Results for point defects in crystals that contain zinc: distance to the site's neighbours, change in volume per atom and maximum gap near the Fermi level

We ran PBEsol calculations in VASP 6.6.1 for 13 point defects in crystals that contain zinc, and the table shows the resulting distance to the site's neighbours, change in volume per atom and maximum gap near the Fermi level.

| crystal | crystal structure | defect | mean distance to neighbours (Å) | change in volume (%) | max. gap near the Fermi level (eV) |
|---|---|---|---|---|---|
| ZnAl2O4 | spinel | 12.5% Ga | 1.927 | 0.82 | 3.680 |
| Zn2Al3GaO8 | R-3m | F-doped, cell of 28 atoms | 2.126 | 2.79 | 3.018 |
| ZnS | R3m | 6.67% B | 1.966 | -2.33 | 1.897 |
| MgZn3O4 | Amm2 | Bi-doped, cell of 32 atoms | 2.243 | 3.18 | 1.580 |
| ZnCdSn2O6 | R3 | Al-doped, cell of 40 atoms | 1.948 | -1.97 | 1.312 |
| Zn6WTeN8 | Pm | 12.5% C | 2.019 | 0.83 | 1.025 |
| Zn2Sn3O8 | P6_3mc | Ga-doped, cell of 26 atoms | 1.948 | 1.41 | 0.907 |
| MgZnCd3Te5 | R3m | Cl-doped, cell of 30 atoms | 2.802 | 0.14 | 0.692 |
| Li4Zn4As3P | P-43m | Ag-doped, cell of 24 atoms | 2.588 | 0.90 | 0.689 |
| ZnCd4Te5 | R3m | Br-doped, cell of 30 atoms | 2.838 | 0.50 | 0.430 |
| Zn5TeSe4 | I-4m2 | 10% Sb | 2.897 | 4.17 | 0.427 |
| Na2MgZnAs2 | P-4m2 | Ag-doped, −2% biaxial strain in the (001) plane, cell of 24 atoms | 2.795 | 0.91 | 0.389 |
| MgZn2O3 | P-3m1 | Sb-doped, +3% biaxial strain in the (0001) plane, cell of 24 atoms | 2.268 | 3.94 | 0.245 |

The distance to the site's neighbours spans from 1.927 Å for ZnAl2O4 with 12.5% Ga up to 2.897 Å for Zn5TeSe4 with 10% Sb. The maximum gap near the Fermi level mostly runs against the distance to the site's neighbours: when the distance to the site's neighbours is larger, the maximum gap near the Fermi level is usually smaller. An example that goes the other way: the distance to the site's neighbours of F-doped Zn2Al3GaO8 (2.126 Å) is larger than that of Ga-doped Zn2Sn3O8 (1.948 Å), and still F-doped Zn2Al3GaO8 has a larger maximum gap near the Fermi level, 3.018 eV compared with 0.907 eV. ZnAl2O4 with 12.5% Ga and Ga-doped Zn2Sn3O8 have nearly the same distance to the site's neighbours (1.927 Å and 1.948 Å), but their maximum gaps near the Fermi level clearly differ: 3.680 eV against 0.907 eV.